The table lists work function, surface energy and mean nearest-neighbour distance for 18 films with (10-10) faces, calculated with PBEsol in VASP 6.6.1.

\begin{tabular}{lrrrrr}
\hline
crystal & crystal structure & film & work function (eV) & surface energy (J/m²) & mean nearest-neighbour distance (Å) \\
\hline
CsC8(10-10) & P6/mmm & 8.6 Å & 2.9 & 2.676 & 1.61 \\
CuO(10-10) & wurtzite & 5.3 Å & 5.7 & 0.472 & 1.82 \\
WN(10-10) & wurtzite & 7.5 Å & 4.4 & 1.619 & 1.97 \\
Ti2CN(10-10) & R-3m & 3.5 Å & 3.3 & 2.991 & 1.98 \\
TaN(10-10) & NiAs type & 10.0 Å & 4.4 & 2.414 & 2.17 \\
CoNi2Si6(10-10) & P-3m1 & 13.0 Å & 4.8 & 1.820 & 2.28 \\
NiCu(10-10) & R-3m & 3.6 Å & 4.9 & 2.300 & 2.38 \\
Al2Ni(10-10) & P-3m1 & 12.0 Å & 4.0 & 1.265 & 2.39 \\
In3Ni2(10-10) & P-3m1 & 3.8 Å & 4.3 & 1.409 & 2.48 \\
NiTe2(10-10) & CdI2 type & 6.7 Å & 4.9 & 0.526 & 2.49 \\
NbReSi(10-10) & P-62m & 5.9 Å & 4.5 & 3.013 & 2.51 \\
Hf3Sb2S3(10-10) & P-62m & 12.5 Å & 4.4 & 1.255 & 2.52 \\
IrRu(10-10) & P-3m1 & 4.7 Å & 5.3 & 2.994 & 2.59 \\
Ag(10-10) & hcp & 14.9 Å & 4.5 & 0.998 & 2.83 \\
Zr(10-10) & hcp & 5.5 Å & 4.4 & 1.789 & 2.91 \\
Cd(10-10) & hcp & 10.2 Å & 4.3 & 0.495 & 2.93 \\
Hf(10-10) & hcp & 21.9 Å & 4.0 & 2.029 & 3.07 \\
Mg5In(10-10) & P-62m & 9.6 Å & 3.6 & 0.794 & 3.10 \\
\hline
\end{tabular}

Across these entries the mean nearest-neighbour distance and the surface energy vary without a clear pattern between them. Zr(10-10) (mean nearest-neighbour distance 2.91 Å, surface energy 1.789 J/m²) and Cd(10-10) (mean nearest-neighbour distance 2.93 Å, surface energy 0.495 J/m²) match in mean nearest-neighbour distance but not in surface energy.